### Crystals of three elements: formation energy, density and volume per atom

MACE 0.3.16 was used to calculate formation energy, density and volume per atom at the MACE-MPA-0 level for 8 crystals of three elements, and the table reports the values obtained. The mean atomic mass follows from the chemical formula and is therefore not an output of the calculations.

| crystal | structure | mean atomic mass (u) | formation energy (eV/atom) | density (g/cm³) | volume per atom (Å³) |
|---|---|---|---|---|---|
| PdIrGe | P4/nmm | 123.8 | -0.26 | 12.750 | 16.117 |
| ZrW3Si5 | Cm | 87.0 | -0.23 | 9.647 | 14.979 |
| ZrHfAl6 | Cmcm | 54.0 | -0.43 | 5.260 | 17.031 |
| Ca2OsO4 | Cmce | 47.8 | -2.21 | 6.189 | 12.817 |
| ZrGe3O8 | Pm | 36.4 | -2.11 | 4.070 | 14.863 |
| ZrTeO | half-Heusler | 78.3 | -0.84 | 5.779 | 22.491 |
| Cu4SO | P-43m | 50.4 | -0.27 | 5.064 | 16.520 |
| SrPd2As2 | P4/nmm | 90.1 | -0.78 | 7.333 | 20.393 |

Density ranges from 4.070 g/cm³ for ZrGe3O8 to 12.750 g/cm³ for PdIrGe. In general, where the density is higher, the mean atomic mass is higher too.

Compare Ca2OsO4 (density 6.189 g/cm³, mean atomic mass 47.8 u) with ZrHfAl6 (density 5.260 g/cm³, mean atomic mass 54.0 u). Here the crystal with the higher density has the lower mean atomic mass. The lower density of ZrHfAl6, relative to Ca2OsO4, is explained by volume alone. Its atoms occupy 17.031 Å³ each against 12.817 Å³, which more than compensates for their higher mass. The 4 crystals that contain oxygen have a mean density of 5.276 g/cm³. The others have a mean of 8.748 g/cm³.